This covers 14 crystals of two elements. The formation energy, Poisson's ratio and elastic constant C11 in the table were all obtained from PBEsol calculations in VASP 6.6.1.

| crystal | structure | formation energy (eV/atom) | Poisson's ratio | C11 (GPa) |
|---|---|---|---|---|
| CsBr | CsCl type | -1.896 | 0.2500 | 31 |
| Sr2Bi | I4/mmm | -0.795 | 0.2086 | 48 |
| LaAu | CsCl type | -0.738 | 0.3906 | 95 |
| CdPd | P4/mmm | -0.409 | 0.3504 | 189 |
| ZrCo2 | cubic Laves | -0.366 | 0.2972 | 311 |
| CdTe | P6_422 | -0.297 | 0.3370 | 66 |
| Mg3Sn | Cu3Au type | -0.165 | 0.2662 | 83 |
| NiRu3 | P-6m2 | 0.069 | 0.2764 | 562 |
| NiRu2 | P-62m | 0.111 | 0.3059 | 505 |
| CuMo3 | Cu3Au type | 0.192 | 0.3503 | 293 |
| AuRh3 | Cu3Au type | 0.196 | 0.3307 | 346 |
| BN | rock salt | 0.293 | 0.1676 | 577 |
| AgMo3 | Pm-3n | 0.367 | 0.3741 | 443 |
| SnC | zinc blende | 0.751 | 0.2318 | 209 |

As a rule, a higher elastic constant C11 goes along with a higher formation energy in this table, though it doesn't hold for every pair. A case that breaks the pattern is NiRu3. Its elastic constant C11 is higher than that of SnC (562 GPa vs. 209 GPa), and still its formation energy is lower, 0.069 eV/atom against 0.751 eV/atom for SnC. Of all the crystals listed, SnC has the highest formation energy and CsBr the lowest formation energy: 0.751 eV/atom and -1.896 eV/atom, respectively.